A table of Fermi velocity and density of states near the Fermi level for crystals of two elements

The table lists the Fermi velocity and density of states near the Fermi level of 14 crystals of two elements, which I calculated with r2SCAN+SOC in VASP. All structures come from an earlier relaxation with r2SCAN.

| crystal | mean Fermi velocity (×10⁵ m/s) | DOS within 0.2 eV of the Fermi level (states/eV per atom) |
|---|---|---|
| LaIn (CsCl type) | 4.090 | 0.46 |
| YS (rock salt) | 9.018 | 0.44 |
| NiAs (NiAs type) | 6.003 | 0.50 |
| LaCd (CsCl type) | 2.876 | 1.31 |
| Ta3Nb (Cmmm) | 4.493 | 1.40 |
| ThPb (I4_1/amd) | 3.644 | 0.90 |
| AgW (CsCl type) | 3.590 | 1.18 |
| PtRu (WC type) | 3.580 | 1.29 |
| AlRu (CsCl type) | 5.748 | 0.75 |
| HfAu2 (I4/mmm) | 3.165 | 0.48 |
| LiHg (CsCl type) | 12.140 | 0.29 |
| BAs (NiAs type) | 11.734 | 0.30 |
| LaMg (CsCl type) | 3.433 | 1.02 |
| YSe (rock salt) | 8.583 | 0.49 |

Broadly, the density of states near the Fermi level falls as the Fermi velocity rises across the table, though not in every case. An exception to this tendency: Ta3Nb has a Fermi velocity of 4.493 ×10⁵ m/s, above the 3.165 ×10⁵ m/s of HfAu2, but its density of states near the Fermi level (1.40 states/eV per atom) is higher than that of HfAu2 (0.48 states/eV per atom). The mean Fermi velocity is 3.466 ×10⁵ m/s for the 3 crystals that contain lanthanum and 6.518 ×10⁵ m/s for the remaining ones. Of all entries, LiHg shows the highest Fermi velocity, at 12.140 ×10⁵ m/s, while the lowest Fermi velocity belongs to LaCd, at 2.876 ×10⁵ m/s.